**A table of work function, mean nearest-neighbour distance and surface energy for films with (001) faces**

We begin with a table of 12 films with (001) faces and their work function, mean nearest-neighbour distance and surface energy. The values come from calculations with PBEsol, carried out in VASP 6.6.1.

| crystal | crystal structure | film | work function (eV) | mean nearest-neighbour distance (Å) | surface energy (J/m²) |
|---|---|---|---|---|---|
| LuS(001) | rock salt | 5.3 Å | 2.716 | 2.65 | 0.7 |
| Li(001) | fcc | 12.9 Å | 3.217 | 3.04 | 0.5 |
| NbC(001) | rock salt | 17.8 Å | 3.749 | 2.19 | 1.7 |
| Ta(001) | bcc | 21.3 Å | 3.905 | 2.81 | 2.7 |
| HfPtSi(001) | Pnma | 11.3 Å | 4.210 | 2.54 | 2.6 |
| WMo(001) | P2_1/m | 15.4 Å | 4.386 | 2.63 | 3.7 |
| Co(001) | Fd-3m | 5.9 Å | 4.436 | 2.27 | 2.8 |
| TiNbSi4(001) | C2/m | 21.5 Å | 4.451 | 2.48 | 1.7 |
| WSi2(001) | I4/mmm | 3.9 Å | 4.523 | 2.52 | 2.7 |
| Ni2Si(001) | Pnma | 10.5 Å | 4.595 | 2.29 | 2.3 |
| MnS2(001) | Pa-3 | 5.4 Å | 4.746 | 2.21 | 1.0 |
| Ru2SiGe(001) | P2_1 | 4.8 Å | 4.778 | 2.42 | 2.3 |

The surface energy of WMo(001), 3.7 J/m², is the highest in the table, while that of Li(001), 0.5 J/m², is the lowest. The work function and the surface energy seem to vary independently of each other in this table. A similar work function does not mean a similar surface energy. WMo(001) (4.386 eV) and TiNbSi4(001) (4.451 eV) show this, with surface energies of 3.7 J/m² and 1.7 J/m².